The table below lists change in volume per atom and distance to the site's neighbours for 18 aluminium-doped crystals, all calculated with PBEsol in the unnamed plane-wave code.

```
crystal    crystal structure                                                                 defect  change in volume (%)  mean distance to neighbours (Å)
Ge15Sn                  P3m1                                             Al-doped, cell of 48 atoms                  0.00                            2.474
Mg2Ge           antifluorite                                             Al-doped, cell of 48 atoms                 -0.72                            2.657
InAs             zinc blende                                             Al-doped, cell of 32 atoms                 -1.33                            2.484
GaCuO2                Pna2_1                                             Al-doped, cell of 32 atoms                 -0.67                            1.784
Ge11Pb                  P3m1                                             Al-doped, cell of 48 atoms                 -1.52                            2.446
Ni2Si3              P6_3/mmc                                             Al-doped, cell of 30 atoms                  2.37                            2.503
YSi2                I4_1/amd                                             Al-doped, cell of 30 atoms                  0.70                            2.384
Hf5Ge3              P6_3/mcm                                             Al-doped, cell of 32 atoms                  0.42                            2.901
Ti4Co7Ge6              Im-3m                                             Al-doped, cell of 34 atoms                  0.04                            2.406
Ti4Si5Ge3                 C2                                             Al-doped, cell of 36 atoms                  0.17                            2.701
SiC                 wurtzite  Al-doped, −0.75% biaxial strain in the (0001) plane, cell of 36 atoms                  0.57                            1.971
Zn5CdO6                 P3m1                                             Al-doped, cell of 48 atoms                 -0.18                            1.811
Si2Ge                     Cm                                             Al-doped, cell of 24 atoms                  0.55                            2.428
Bi                      R-3m                                             Al-doped, cell of 32 atoms                 -2.11                            3.077
SiGe9                    R3m                                             Al-doped, cell of 40 atoms                  0.59                            2.451
GaInSe3                  R32                                             Al-doped, cell of 30 atoms                 -0.34                            2.575
NiSi                   P2_13                                             Al-doped, cell of 32 atoms                  0.21                            2.456
CoF2                P4_2/mnm    Al-doped, −1.6% biaxial strain in the (001) plane, cell of 24 atoms                 -1.21                            1.821
```

For these crystals, knowing the change in volume per atom tells you little about the distance to the site's neighbours.